## Mean nearest-neighbour distance and band gap computed for crystals that contain aluminium

Here are 8 crystals that contain aluminium. For each I give the mean nearest-neighbour distance and band gap as I calculated them at the PBE level with VASP. I would expect the measured band gaps to be larger, since PBE usually underestimates them.

\begin{tabular}{lrr}
\hline
crystal & mean nearest-neighbour distance (Å) & band gap (eV) \\
\hline
ScHf3Al12 (P4mm) & 2.84 & 0.0 \\
Lu2AlGaO6 (C2/m) & 1.99 & 3.4 \\
YSc3AlN5 (Imm2) & 2.20 & 0.3 \\
AlGa7N8 (F-43m) & 1.95 & 1.8 \\
Zn6AlBi (R-3m) & 2.68 & 0.0 \\
Al2InN3 (I4/mmm) & 2.03 & 2.0 \\
AlBiO3 (R32) & 2.04 & 1.3 \\
Al3B3AsP5 (Pmm2) & 2.14 & 0.7 \\
\hline
\end{tabular}

The spread in mean nearest-neighbour distance is set by ScHf3Al12, at 2.84 Å, and AlGa7N8, at 1.95 Å. I see a general trend: a larger band gap usually comes with a smaller mean nearest-neighbour distance. Compare Lu2AlGaO6 with AlGa7N8. The band gap of Lu2AlGaO6 is 3.4 eV, that of AlGa7N8 1.8 eV, but the mean nearest-neighbour distance of Lu2AlGaO6, 1.99 Å, is larger than that of AlGa7N8, 1.95 Å.